Below are mean nearest-neighbour distance, elastic constant C12, shear modulus and elastic constant C13 of 11 crystals that contain aluminium. All values come from MACE-MPA-0+D3(BJ) calculations in MACE.

| crystal | mean nearest-neighbour distance (Å) | C12 (GPa) | shear modulus (GPa) | C13 (GPa) |
|---|---|---|---|---|
| Mg2AlAgSe4 (I-42m) | 2.468 | 48.1 | 16 | 46.8 |
| Al6GaSb7 (R3m) | 2.657 | 43.9 | 26 | 37.5 |
| YAlN2 (P-4m2) | 2.025 | 94.1 | 26 | 129.7 |
| AlGa2Sb3 (P3m1) | 2.651 | 39.8 | 26 | 31.8 |
| Al7Sb3As4 (R3m) | 2.500 | 51.0 | 29 | 48.6 |
| AlGa2As3 (P3m1) | 2.453 | 56.4 | 36 | 45.2 |
| Al2PN (P3m1) | 2.034 | 86.0 | 45 | 92.0 |
| AlNO4 (P3_121) | 1.447 | 57.1 | 45 | 55.4 |
| Al3GaIn2N6 (P31m) | 1.935 | 119.5 | 88 | 90.8 |
| Y2AlInN4 (R3m) | 2.279 | 137.7 | 90 | 101.6 |
| BaTiAl2O6 (P4/mmm) | 1.988 | 156.5 | 93 | 100.6 |

The elastic constant C12 and the shear modulus largely follow each other: a higher elastic constant C12 usually comes with a higher shear modulus. Against this tendency, YAlN2 has a higher elastic constant C12 than AlGa2As3 (94.1 GPa against 56.4 GPa) and still a lower shear modulus (26 GPa against 36 GPa). Separating the 3 crystals that contain antimony gives a mean shear modulus of 27 GPa for them and 55 GPa for the rest.